We calculated the density and lattice parameter a of 9 crystals of space group Im-3m that contain tungsten with PBE, running the calculations in VASP. The table gathers the results. The mean atomic mass is listed for convenience. It is taken from the formula, not from the calculations.

| crystal | density (g/cm³) | mean atomic mass (u) | a (Å) |
|---|---|---|---|
| WSi4 | 5.50 | 59.24 | 5.63 |
| WC4 | 6.88 | 46.38 | 4.82 |
| WGe4 | 7.56 | 94.87 | 5.93 |
| W3B5 | 12.38 | 75.70 | 5.46 |
| CsW3 | 13.45 | 171.11 | 5.53 |
| W4Si | 13.98 | 152.69 | 5.66 |
| W4Ge | 14.24 | 161.60 | 5.73 |
| W6C | 14.30 | 159.29 | 6.37 |
| W7Si | 17.27 | 164.37 | 6.32 |

A crystal with a higher density will, more often than not, also have a larger lattice parameter a. W3B5 and WSi4 run against this tendency. W3B5 has the higher density of the two (12.38 g/cm³ and 5.50 g/cm³), while its lattice parameter a is smaller (5.46 Å and 5.63 Å).

Of all the crystals listed, W6C has the largest lattice parameter a and WC4 the smallest lattice parameter a, with 6.37 Å and 4.82 Å. In WC4 4.82 Å, WSi4 5.63 Å, WGe4 5.93 Å, a single element is replaced by the next one down its group each time, and the lattice parameter a goes up with each replacement.